**Effective hole mass and band gap of crystals that contain lead**

The values in the table are computed ones: the effective hole mass and band gap of 7 crystals that contain lead, from SCAN runs in VASP. The crystal structures were relaxed beforehand with r2SCAN, a different method from the one used for these values. Unlike the other columns, the mean atomic mass needs no calculation. It follows from the formula.

| crystal | structure | hole mass (mₑ) | band gap (eV) | mean atomic mass (u) |
|---|---|---|---|---|
| HfSi3PbO9 | P-6c2 | 1.1 | 3.9 | 43.9 |
| SiGePbO6 | P2 | 2.9 | 2.0 | 44.9 |
| LaTiAlPbO6 | P4_2/mmc | 0.9 | 2.6 | 51.7 |
| Mg2PbS3 | P-3m1 | 0.4 | 1.5 | 58.7 |
| Nb2Pb4O9 | P-3m1 | 1.5 | 2.6 | 77.2 |
| Cd2PbS3 | P-3m1 | 0.5 | 0.9 | 88.0 |
| CdPbTeS | R3m | 0.4 | 0.4 | 119.8 |

HfSi3PbO9 has the largest band gap in the table, at 3.9 eV, and CdPbTeS has the smallest band gap, at 0.4 eV. A smaller band gap is usually found in the crystals with a higher mean atomic mass, although not in every case. Compare Nb2Pb4O9 with SiGePbO6. Although Nb2Pb4O9 has a higher mean atomic mass (77.2 u versus 44.9 u), its band gap is larger (2.6 eV versus 2.0 eV).